This table covers 9 crystals that contain germanium. For each, the maximum zone-centre phonon frequency without LO shift, shear modulus and band gap were computed with PBE. VASP was used.

```
crystal    structure  max. phonon at Γ, no LO shift (cm⁻¹)  shear modulus (GPa)  band gap (eV)
GeSn            Pmma                                   220                25.37           0.00
CoPdSiGe        P4mm                                   338                42.33           0.00
ZrGeTe        P4/nmm                                   227                32.25           0.00
Ni2SiGe         Pmm2                                   348                38.54           0.00
SiGe            Pmna                                   477                54.95           0.46
Cs2GePbI6     P4/mmm                                   108                 7.77           0.86
SiGe2SnO8       Cmm2                                   805               122.08           1.40
Li2WGeO6         R-3                                   862               108.60           2.64
Y2SiGeO7          Cm                                   989                52.12           4.40
```

- The maximum zone-centre phonon frequency without LO shift ranges from 108 cm⁻¹ for Cs2GePbI6 to 989 cm⁻¹ for Y2SiGeO7.
- In most cases, a higher maximum zone-centre phonon frequency without LO shift goes with a higher shear modulus. Exceptions may occur.
- Y2SiGeO7 is an exception. Its maximum zone-centre phonon frequency without LO shift is higher than that of SiGe2SnO8 (989 cm⁻¹ against 805 cm⁻¹). Yet its shear modulus, 52.12 GPa, is lower than that of SiGe2SnO8, 122.08 GPa.
- The crystals that contain oxygen number 3. A mean maximum zone-centre phonon frequency without LO shift of 885 cm⁻¹ is found for them, against 286 cm⁻¹ for the rest.

These results do not establish that all of the crystals can be made. Some exist only on paper.